### Calculated volume per atom and density for crystals of space group R-3c

For 17 crystals of space group R-3c, we calculated the volume per atom and density with CHGNet 0.3.0 in the chgnet package, and the results are listed in the table. The mean atomic mass follows from the formula of each crystal and was not calculated.

```
crystal    volume per atom (Å³)  density (g/cm³)  mean atomic mass (u)
Sc2O3                    11.915            3.844                    28
LaMnO3                   12.471            6.440                    48
LaGaO3                   12.160            7.009                    51
SO3                       8.083            4.112                    20
AlF3                     11.738            2.970                    21
Ca3TiCoO6                12.309            3.962                    29
Mn2S3                    14.694            4.657                    41
Fe2S3                    13.854            4.983                    42
Sr3LiRuO6                13.953            5.051                    42
FeF3                     13.532            3.462                    28
AgNO3                    14.628            3.857                    34
LiNO3                    10.193            2.246                    14
TaAgO3                   12.482            8.962                    67
Sr3NiIrO6                13.850            6.646                    55
ScBO3                    10.297            3.346                    21
Al2Se3                   21.267            4.542                    58
Sr3ZnIrO6                14.004            6.645                    56
```

On the whole, mean atomic mass and volume per atom move in the same direction here. Crystals with a higher mean atomic mass mostly show a larger volume per atom. A counterexample is TaAgO3, which has a higher mean atomic mass than Mn2S3 (67 u against 41 u) and still a volume per atom that is smaller (12.482 Å³ against 14.694 Å³).

The mean volume per atom is 12.195 Å³ for the 12 crystals that contain oxygen and 15.017 Å³ for all the others. The volume per atom runs from 8.083 Å³ for SO3 up to 21.267 Å³ for Al2Se3.